**Density of states near the Fermi level, change in volume per atom and distance to the site's neighbours of point defects in crystals that contain titanium from calculation**

The following table gives the density of states near the Fermi level, change in volume per atom and distance to the site's neighbours for 11 point defects in crystals that contain titanium. These values come from PBE calculations carried out in the unnamed plane-wave code.

```
crystal     crystal structure                                             defect  DOS within 0.4 eV of the Fermi level (states/eV per atom)  change in volume (%)  mean distance to neighbours (Å)
Ti                       Cmmm  4.17% Hf, +3% biaxial strain in the (10-10) plane                                                      1.205                 0.681                            3.048
Ti9WGe6                  Amm2                         Sb-doped, cell of 32 atoms                                                      0.834                 1.449                            2.824
Ti3VSi2Ge2               Pmmm    25% Al, −1.6% biaxial strain in the (001) plane                                                      0.707                 0.809                            2.788
TiPt                     Pmma                         Co-doped, cell of 32 atoms                                                      1.042                -0.849                            2.747
TiCoSi                  P-62m                         Bi-doped, cell of 27 atoms                                                      0.777                 3.953                            2.707
TiNi                   P2_1/m    25% Ag, −1.5% biaxial strain in the (010) plane                                                      1.118                 5.721                            2.703
Zr2HfTiSi4                 Pm                         Mn-doped, cell of 32 atoms                                                      0.396                -1.468                            2.644
Hf3Ti2N5                 C2/m                          O-doped, cell of 30 atoms                                                      0.402                 0.205                            2.308
Ti5C2N3                  C2/m                          O-doped, cell of 30 atoms                                                      0.357                -0.111                            2.211
TiNb3N4                  Imm2                                            12.5% C                                                      0.469                 0.788                            2.210
HfTi5N6                  C2/m                         Nb-doped, cell of 36 atoms                                                      0.415                 0.669                            2.207
```

Where the density of states near the Fermi level is higher, the distance to the site's neighbours is usually larger too. The trend does not hold for TiNi with 25% Ag and Ti3VSi2Ge2 with 25% Al. Although the density of states near the Fermi level of TiNi with 25% Ag is higher (1.118 states/eV per atom compared with 0.707 states/eV per atom), its distance to the site's neighbours is smaller, at 2.703 Å against 2.788 Å. The largest distance to the site's neighbours in the set belongs to Ti with 4.17% Hf, at 3.048 Å, while Nb-doped HfTi5N6 has the smallest distance to the site's neighbours, at 2.207 Å. The 4 crystals that contain nitrogen have a mean distance to the site's neighbours of 2.234 Å, compared with 2.780 Å for the others.